## Comparing density of states near the Fermi level and work function among films with (001) faces that contain iron

For 8 films with (001) faces that contain iron, we collect here the density of states near the Fermi level and work function as calculated with PBE using CP2K. Before these calculations, all structures were relaxed with PBEsol.

```
crystal          crystal structure                    film  DOS within 0.2 eV of the Fermi level (states/eV per atom)  work function (eV)
MnFe3B4(001)                     –  8 Å, Mn at the surface                                                      0.560                 4.7
Fe3NiB4(001)                     –  8 Å, Ni at the surface                                                      0.576                 5.0
Ga2Fe5B3(001)                    –  7 Å, Ga at the surface                                                      0.615                 4.2
TaFe2MoSi4(001)                  –  9 Å, Ta at the surface                                                      0.641                 3.6
FeB(001)                      Cmcm                   5.9 Å                                                      0.680                 4.9
FeGe(001)                    P2_13                   4.6 Å                                                      0.811                 4.5
Fe(001)                        fcc                   3.4 Å                                                      0.835                 4.7
Fe3Ni2(001)                   Immm                   6.6 Å                                                      0.947                 4.5
```

Within this table, the density of states near the Fermi level and the work function show no clear relation to each other. Of all entries, Fe3NiB4(001) shows the largest work function, 5.0 eV, and TaFe2MoSi4(001) the smallest, 3.6 eV.